The table below lists the gap between filled and empty levels and maximum atomic spin moment of 8 point defects in crystals that contain oxygen. All values were calculated with HSE06@PBE in GPAW. Before these calculations, the structures were relaxed with PBEsol.

```
crystal  crystal structure                                                               defect  gap between filled and empty levels (eV)  max. spin moment of an atom (μB)
Na2CO3                C2/m                                                              12.5% B                                       1.1                             0.176
YNbO4                 P2_1                                         Nb vacancy, cell of 23 atoms                                       2.5                             0.383
LiAlO2                R-3m                                     H interstitial, cell of 29 atoms                                       3.4                             0.220
KNbO3                 Amm2  Nb vacancy, −1% biaxial strain in the (100) plane, cell of 29 atoms                                       2.7                             0.237
ZrHfO4                P2_1                                                              6.25% N                                       2.2                             0.255
Ge2N2O              Cmc2_1                                            P-doped, cell of 30 atoms                                       2.1                             0.302
AlGaO3                  R3                                            N-doped, cell of 40 atoms                                       2.8                             0.264
Al2O3                 R-3c                                     H interstitial, cell of 41 atoms                                       3.6                             0.240
```

The largest maximum atomic spin moment in the table belongs to the Nb vacancy in YNbO4 (0.383 μB), and the smallest belongs to Na2CO3 with 12.5% B (0.176 μB). Knowing the gap between filled and empty levels of a crystal in this table says little about its maximum atomic spin moment.